Results for crystals that contain lanthanum: band gap and formation energy

The table lists the band gap and formation energy of 12 crystals that contain lanthanum, calculated with TM in VASP 6.6.1.

| crystal | structure | band gap (eV) | formation energy (eV/atom) |
|---|---|---|---|
| LaWO4 | Cmmm | 0.0 | -2.49 |
| La4Sn3PbO4 | I4mm | 0.0 | -2.28 |
| LaZnSi | P6_3/mmc | 0.0 | -0.70 |
| La4SnPb3O4 | I4mm | 0.0 | -2.23 |
| LaSiO | R-3m | 0.5 | -2.19 |
| LaNbSe4 | I4_1/a | 0.9 | -1.12 |
| LaNbS4 | I4_1/a | 1.4 | -1.42 |
| La2MgTiO6 | R-3 | 3.3 | -3.42 |
| La2MgSiO6 | R-3 | 3.8 | -3.35 |
| LaNbO4 | I4_1/a | 4.3 | -3.25 |
| La2MgGeO6 | R-3 | 4.4 | -3.03 |
| La2MgHfO6 | R-3 | 4.5 | -3.49 |

LaZnSi has the highest formation energy, at -0.70 eV/atom. La2MgHfO6 has the lowest, at -3.49 eV/atom. The formation energy mostly runs against the band gap. A crystal whose band gap is larger usually has a lower formation energy. An exception appears with LaNbS4, whose band gap of 1.4 eV exceeds that of LaWO4 (0.0 eV). Its formation energy, -1.42 eV/atom, is nevertheless higher than that of LaWO4, -2.49 eV/atom. Likewise, LaNbSe4 has a larger band gap than La4Sn3PbO4 (0.9 eV against 0.0 eV) but a formation energy that is higher (-1.12 eV/atom against -2.28 eV/atom). The mean formation energy is -2.86 eV/atom for the 9 crystals that contain oxygen and -1.08 eV/atom for all others.